# Table of band gap and density for crystals that contain oxygen

This table collects calculated band gap and density for 9 crystals that contain oxygen. The method throughout is PBEsol, and the program is VASP 6.6.1.

```
crystal,structure,band gap (eV),density (g/cm³)
Th2PIO2,P4mm,0.3,8.62
MgAlGaO4,Cm,3.1,4.45
BaSrRu2O6,Amm2,0.0,6.95
CsClO3,P2_1/m,5.5,3.26
GaPb2BiO6,P4/mmm,0.0,9.72
HfAl4Si2GeO14,Cm,3.9,4.45
TiZn2GeO6,R3,2.6,5.84
La2ZrPbO6,P4/mmm,0.0,7.32
Na2BiSbO6,R3,0.7,6.28
```

Broadly, the band gap moves against the density: a higher density mostly goes with a smaller band gap. Compare Th2PIO2 with BaSrRu2O6: the density of Th2PIO2 is higher (8.62 g/cm³ against 6.95 g/cm³), while its band gap is larger (0.3 eV against 0.0 eV). This runs against the tendency.